Crystals of two elements: maximum atomic spin moment and volume per atom

Using r2SCAN in VASP, maximum atomic spin moment and volume per atom were calculated for 9 crystals of two elements, and the table gives the results.

```
crystal  structure  max. spin moment of an atom (μB)  volume per atom (Å³)
ScNi5       P6/mmm                              0.48                 12.51
CoPb     CsCl type                              1.34                 17.81
CoNi2     fluorite                              2.09                 12.66
TiCu2         Cmcm                              0.79                 13.11
Co2Ni    CdI2 type                              1.85                 10.62
MnP      NiAs type                              3.07                 14.02
Co5Pd        P-3m1                              1.98                 11.65
Co2B          Pnma                              1.40                  8.68
CoSi     CsCl type                              0.94                 10.54
```

Comparing the maximum atomic spin moment with the volume per atom row by row gives no clear pattern. Looking at the maximum atomic spin moment alone, the range runs from 0.48 μB for ScNi5 to 3.07 μB for MnP.